Table of calculated density of states near the Fermi level and work function: films with (100) faces

For 10 films with (100) faces, the density of states near the Fermi level and work function were calculated with LDA using SIESTA 5.4.2, and the results are given in the table. The calculations were carried out on structures that had already been relaxed with PBEsol.

| crystal | crystal structure | film | DOS within 0.2 eV of the Fermi level (states/eV per atom) | work function (eV) |
|---|---|---|---|---|
| MnCoAs(100) | Pmm2 | 8.8 Å | 1.01 | 4.20 |
| TaSiAs(100) | P4/nmm | 3.5 Å | 0.50 | 5.03 |
| Al5Ni2(100) | C2/m | 4.4 Å | 0.59 | 4.27 |
| WSiO4(100) | Cmmm | 12.7 Å | 0.13 | 5.69 |
| NiPtSi2(100) | Pmn2_1 | 7.0 Å | 0.42 | 4.96 |
| VO2(100) | P4_2/mnm | 9.1 Å | 0.47 | 5.85 |
| Zr4ZnPt(100) | C2/m | 21.7 Å | 1.04 | 3.43 |
| TiGeSb(100) | P4/nmm | 9.2 Å | 0.71 | 4.31 |
| Ba2Ca5(100) | C2/m | 6.6 Å | 1.30 | 1.46 |
| TiZnTe4(100) | P2/m | 11.8 Å | 0.53 | 5.25 |

An inverse relation between density of states near the Fermi level and work function is seen: the crystals with a higher density of states near the Fermi level mostly show a smaller work function. The tendency does not hold for TiZnTe4(100) and NiPtSi2(100). With a density of states near the Fermi level of 0.53 states/eV per atom, TiZnTe4(100) exceeds NiPtSi2(100) (0.42 states/eV per atom), but its work function, 5.25 eV, is larger than that of NiPtSi2(100), 4.96 eV. A mean density of states near the Fermi level of 0.35 states/eV per atom is obtained for the 3 crystals that contain silicon, and one of 0.81 states/eV per atom for the rest. The density of states near the Fermi level is highest for Ba2Ca5(100) (1.30 states/eV per atom) and lowest for WSiO4(100) (0.13 states/eV per atom).